The phonon-limited resistivity at 300 K and bulk modulus of crystals that contain nickel from calculation

Listed below are the phonon-limited resistivity at 300 K and bulk modulus of 9 crystals that contain nickel. All values were calculated with PBEsol in the unnamed plane-wave code.

```
crystal     structure  resistivity from phonons at 300 K (μΩ cm)  bulk modulus (GPa)
NiW            P4/mmm                                      14.21               284.9
InNi6Sn         P-6m2                                      16.53               184.1
Al3NiAgIr        P4mm                                      10.12               158.2
NiRu2           P-62m                                      23.99               307.2
Ni2W             Cmcm                                      17.31               281.4
ZrAlNi2      P6_3/mmc                                      21.86               162.7
NiPtSiGe       Pmn2_1                                      18.49               170.0
Ni2Pt2SiGe       P4mm                                      10.71               220.9
NiRu5           P-6m2                                      10.46               320.4
```

Across the table, the phonon-limited resistivity at 300 K gives no clear indication of the bulk modulus. Of all entries, NiRu5 has the highest bulk modulus and Al3NiAgIr the lowest bulk modulus, with 320.4 GPa and 158.2 GPa.

The calculations leave open whether all of these crystals can be made, and some of them exist only on paper.